Values of volume per atom, density and formation energy for 17 crystals that contain cadmium are given below. They were calculated with the unnamed plane-wave code at the r2SCAN+SOC level. Mean atomic mass comes from the chemical formula, not from the calculations.

```
crystal      structure  volume per atom (Å³)  density (g/cm³)  formation energy (eV/atom)  mean atomic mass (u)
CdAg2GeTe4       I-42m                 32.31            5.853                      -0.204                113.90
Cd6Te3SeS2        P31m                 30.69            5.413                      -0.640                100.03
CdCu2SnTe4        Aem2                 30.47            5.917                      -0.211                108.58
CdHgTeS           P3m1                 30.30            6.476                      -0.384                118.16
HgCdSe2             Cm                 29.05            6.730                      -0.515                117.74
ZnCd2HgSe4          Cm                 27.30            6.133                      -0.643                100.83
La2CdCu         P4/mmm                 27.08            6.956                      -0.241                113.44
ZnCdSe2             Cm                 25.66            5.431                      -0.783                 83.93
BeCdHgSe3         P3m1                 24.85            6.226                      -0.548                 93.15
Cd2SiGeP4          I-4                 21.83            4.274                      -0.231                 56.18
Zr4Ti4CdAg3       I4mm                 19.38            7.087                      -0.059                 82.70
GaCd3N           Pm-3m                 19.17            7.291                       0.488                 84.19
InCd2N            R-3m                 18.75            7.830                       0.335                 88.41
ScCd2Ru        Heusler                 18.19            8.466                      -0.026                 92.71
Ta2CdMo        Heusler                 17.67           13.394                       0.240                142.56
AlCd2Cu5        I4/mmm                 13.88            8.516                      -0.054                 71.19
CdWN2         P6_3/mmc                 11.31           11.899                      -0.162                 81.07
```

Of all crystals listed, CdAg2GeTe4 has the largest volume per atom (32.31 Å³) and CdWN2 the smallest (11.31 Å³). The volume per atom and the density tend to move in opposite directions in this table. Compare CdHgTeS with Cd2SiGeP4. The volume per atom is 30.30 Å³ for CdHgTeS and 21.83 Å³ for Cd2SiGeP4. The density is 6.476 g/cm³ for CdHgTeS and 4.274 g/cm³ for Cd2SiGeP4, so CdHgTeS has the higher density despite its larger volume per atom. CdHgTeS has the larger volume per atom, yet it is denser than Cd2SiGeP4. Its atoms are heavier on average: 118.16 u against 56.18 u. Density is the mean atomic mass divided by the volume per atom, so the heavier atoms outweigh the larger volume. The mean volume per atom is 30.94 Å³ for crystals that contain tellurium, of which there are 4. For the rest it is 21.09 Å³.